Maximum shift of a host atom and maximum gap near the Fermi level in a set of point defects in crystals that contain carbon

The unnamed code was used with r2SCAN+rVV10 for all entries. The table holds maximum shift of a host atom and maximum gap near the Fermi level. It covers 6 point defects in crystals that contain carbon.

| crystal | crystal structure | defect | max. shift of a host atom (Å) | max. gap near the Fermi level (eV) |
|---|---|---|---|---|
| Na2PtC2 | P-3m1 | Na interstitial, cell of 31 atoms | 0.43 | 0.3 |
| Y2CS | R-3m | Y vacancy, cell of 27 atoms | 0.22 | 0.5 |
| K2PdC2 | P-3m1 | C interstitial, cell of 31 atoms | 1.57 | 0.7 |
| SnC | P6_3mc | Li interstitial, cell of 49 atoms | 0.09 | 1.0 |
| SiC4 | R-3m | Si vacancy, cell of 69 atoms | 0.21 | 1.1 |
| CaC2 | I4/mmm | Ca vacancy, cell of 47 atoms | 0.12 | 1.6 |

The top value of the maximum gap near the Fermi level belongs to the Ca vacancy in CaC2: 1.6 eV. The bottom value belongs to the Na interstitial in Na2PtC2: 0.3 eV. The maximum gap near the Fermi level tends to go against the maximum shift of a host atom. Crystals whose maximum shift of a host atom is larger mostly have a maximum gap near the Fermi level that is smaller. The C interstitial in K2PdC2 and the Na interstitial in Na2PtC2 break this trend. The C interstitial in K2PdC2 has the larger maximum shift of a host atom of the two, 1.57 Å against 0.43 Å. Yet its maximum gap near the Fermi level is larger: 0.7 eV against 0.3 eV.